The density of states near the Fermi level and work function of films with (001) faces

For 15 films with (001) faces, the density of states near the Fermi level and work function were calculated with optB88-vdW, using VASP 6.6.1, and are collected in the table below. These calculations use structures that had already been relaxed with PBE.

\begin{tabular}{lrrrr}
\hline
crystal & crystal structure & film & DOS within 0.2 eV of the Fermi level (states/eV per atom) & work function (eV) \\
\hline
NbW2Mo4(001) & – & 10 Å, Nb at the surface & 0.877 & 3.73 \\
Hf2Ta4V3C9(001) & – & 14 Å, Hf at the surface & 0.475 & 3.74 \\
AlIn2As3(001) & – & 8 Å, In at the surface & 0.432 & 4.49 \\
Ta4V3Mo2C9(001) & – & 14 Å, Mo at the surface & 0.509 & 4.65 \\
Ta4Nb2V3C9(001) & – & 14 Å, Nb at the surface & 0.595 & 4.06 \\
AlAs(001) & – & 8 Å, Al at the surface & 0.556 & 5.06 \\
AlSb2As3(001) & – & 8 Å, Sb at the surface & 0.446 & 4.70 \\
CdAg2(001) & Immm & 13.5 Å & 0.308 & 4.44 \\
Al6Co(001) & C2/m & 12.7 Å & 0.446 & 4.19 \\
TaW2Mo4(001) & – & 10 Å, Ta at the surface & 0.893 & 3.86 \\
AlGa2As3(001) & – & 8 Å, Ga at the surface & 0.459 & 4.96 \\
ZrN(001) & rock salt & 11.5 Å & 0.363 & 2.69 \\
W2Mo5(001) & – & 10 Å, Mo at the surface & 0.888 & 4.13 \\
PtSi(001) & Pnma & 9.0 Å & 0.458 & 5.03 \\
ZrHf2C3(001) & Immm & 19.8 Å & 0.275 & 3.93 \\
\hline
\end{tabular}

The density of states near the Fermi level does not rise or fall with the work function in any consistent manner here.